The following effective electron mass and minimum direct gap values were obtained from CP2K calculations with PBE. The set comprised 13 crystals that contain germanium. The geometries used were taken from prior relaxations with PBEsol. The mean atomic mass column was taken from the formula, not from the calculations.

```
crystal     structure  electron mass (mₑ)  mean atomic mass (u)  minimum direct gap (eV)
Si3GeO8           P-4               1.025                 23.74                     5.61
HfGeO4           P2/c               0.565                 52.52                     3.60
Si4GePbN8          Pm               0.542                 36.02                     1.93
SiGeO4          F-43m               0.475                 27.45                     4.15
SiGeN2O            Cc               0.434                 28.95                     3.86
Mg2SiGeO6          R3               0.402                 24.53                     4.77
Ge2SnO6          C222               0.387                 40.00                     2.65
SiGeO4         Pmn2_1               0.364                 27.45                     2.76
Zn4SiGeO8         I-4               0.296                 35.02                     2.49
ScTaGe2O6       Fm-3m               0.283                 46.72                     1.69
Si2GeSn3N8         C2               0.222                 42.64                     1.27
HfSiGe4N8        C2/m               0.203                 43.51                     1.02
Ge3Sn3N8           R3               0.158                 49.01                     0.83
```

The effective electron mass was largest for Si3GeO8 (1.025 mₑ) and smallest for Ge3Sn3N8 (0.158 mₑ). A larger minimum direct gap mostly went together with a larger effective electron mass. Against the tendency, Mg2SiGeO6 shows a larger minimum direct gap than HfGeO4 (4.77 eV vs. 3.60 eV), while its effective electron mass is smaller (0.402 mₑ vs. 0.565 mₑ).